### Defect formation energy and maximum shift of a host atom in lithium interstitials

We calculated the defect formation energy and maximum shift of a host atom of 9 lithium interstitials. The method was SevenNet-0. The program was SevenNet 0.13.0. The results are collected in the table below.

| crystal | crystal structure | defect | defect formation energy (eV) | max. shift of a host atom (Å) |
|---|---|---|---|---|
| InSb | zinc blende | Li interstitial, cell of 33 atoms | -0.604 | 0.05 |
| GaInSb2 | P-4m2 | Li interstitial, cell of 33 atoms | -0.550 | 0.06 |
| SiC | zinc blende | Li interstitial, cell of 33 atoms | 1.349 | 0.10 |
| CdS | I-4m2 | Li interstitial, −0.5% biaxial strain in the (001) plane, cell of 33 atoms | -1.516 | 0.12 |
| CaF2 | fluorite | Li interstitial, cell of 25 atoms | 2.249 | 0.17 |
| ZrHfGe2O8 | I-4 | Li interstitial, cell of 25 atoms | 0.248 | 0.22 |
| Ti2AlCuO6 | R3 | Li interstitial, cell of 41 atoms | -0.455 | 0.39 |
| Sr2ZrHfO6 | C2/m | Li interstitial, cell of 31 atoms | 1.797 | 0.40 |
| MgHgF4 | Cmmm | Li interstitial, −0.8% biaxial strain in the (100) plane, cell of 25 atoms | -3.289 | 0.45 |

Does the defect formation energy depend on the maximum shift of a host atom here? The table gives no clear sign of it. Let us start with the defect formation energy. The Li interstitial in CaF2 has the highest defect formation energy in the table, at 2.249 eV. The Li interstitial in MgHgF4 has the lowest, at -3.289 eV. Two points about the defects. They carry no charge. Their energies are for atoms exchanged with the pure elements.